Results for crystals of space group P-3m1: density and minimum direct gap

Below are the density and minimum direct gap of 11 crystals of space group P-3m1, all calculated with r2SCAN in VASP 6.6.1.

```
crystal    density (g/cm³)  minimum direct gap (eV)
Sn2PbTe3             6.903                      0.4
MgZn2Se3             5.599                      0.9
MgZn2Se2S            5.179                      1.2
K2PdC2               2.905                      1.6
Ba3SeO2              5.661                      2.1
ScBiO3               7.558                      2.4
CsAu3S2              7.265                      2.5
La2SeO2              6.222                      2.9
CsMo2BiO8            4.157                      3.9
KNaBr2               2.981                      4.9
LuF3                 6.926                      7.4
```

I can't see any clear relation between the minimum direct gap and the density in this table. Of all the crystals here, ScBiO3 has the highest density (7.558 g/cm³) and K2PdC2 the lowest (2.905 g/cm³).